# Crystals of space group F-43m that contain oxygen: density and lattice parameter a

For 10 crystals of space group F-43m that contain oxygen, density and lattice parameter a were calculated with MACE-MPA-0 using MACE. The results are given below. Mean atomic masses are derived from the formulas, not from the calculations.

| crystal | mean atomic mass (u) | density (g/cm³) | a (Å) |
|---|---|---|---|
| Na4WMoO8 | 36 | 4.190 | 9.25 |
| SrCaZrTiO6 | 36 | 4.548 | 8.09 |
| SrNbCrGeO6 | 40 | 5.236 | 7.98 |
| BaSrZrVO6 | 46 | 5.618 | 8.18 |
| SrNbCrSnO6 | 45 | 5.744 | 8.03 |
| KSrTiBiO6 | 48 | 5.817 | 8.18 |
| MnIn4FeO8 | 50 | 6.022 | 9.17 |
| RbSrLaWO6 | 59 | 6.073 | 8.65 |
| KSrSnBiO6 | 55 | 6.234 | 8.37 |
| SrNbCrPbO6 | 54 | 6.800 | 8.06 |

Na4WMoO8 has the largest lattice parameter a, at 9.25 Å. SrNbCrGeO6 has the smallest, at 7.98 Å. Mean atomic mass and lattice parameter a show no consistent connection in these data.